## Calculated mean nearest-neighbour distance and density for crystals that contain iridium

This table holds the calculated mean nearest-neighbour distance and density of 13 crystals that contain iridium. The calculations were done in UPET at the PET-OMat-S+D3(BJ) level. The mean atomic mass in the table is not a calculated result. It follows directly from the formula.

```
crystal     structure  mean atomic mass (u)  mean nearest-neighbour distance (Å)  density (g/cm³)
IrBi2          P2_1/c                 203.4                                2.723            13.62
TaIrTe4        Pmn2_1                 147.3                                2.708             9.70
Hf2AgIrSn2        R3m                 149.1                                2.697            11.55
IrSbTe         Pca2_1                 147.2                                2.649            11.15
IrSbSe         Pca2_1                 131.0                                2.553            10.98
TiIrBr6            C2                  89.9                                2.515             5.61
IrSbS          Pca2_1                 115.3                                2.443            10.45
TaIrS4         Pmn2_1                  83.6                                2.392             7.44
CoIrSi2          P2_1                  76.8                                2.352            10.69
K6CrIrF12        R-3m                  35.3                                2.234             3.35
Ir2Pb2O7        Fd-3m                  82.8                                2.066            10.91
Li4IrRuO6          C2                  34.8                                2.028             6.57
CuIrF8           Imm2                  40.8                                1.853             5.02
```

Of all crystals here, CuIrF8 comes out with the smallest mean nearest-neighbour distance, 1.853 Å. At the other end is IrBi2, with 2.723 Å. In most cases, the crystal with the larger mean nearest-neighbour distance also has the higher mean atomic mass. TaIrTe4 and Hf2AgIrSn2 go against this tendency. With a mean nearest-neighbour distance of 2.708 Å, TaIrTe4 is above Hf2AgIrSn2 (2.697 Å), while the mean atomic mass of TaIrTe4, 147.3 u, is lower than that of Hf2AgIrSn2, 149.1 u. Along IrSbS 2.443 Å, IrSbSe 2.553 Å, IrSbTe 2.649 Å, where one element is replaced by the next one down its group, the mean nearest-neighbour distance goes up at each step.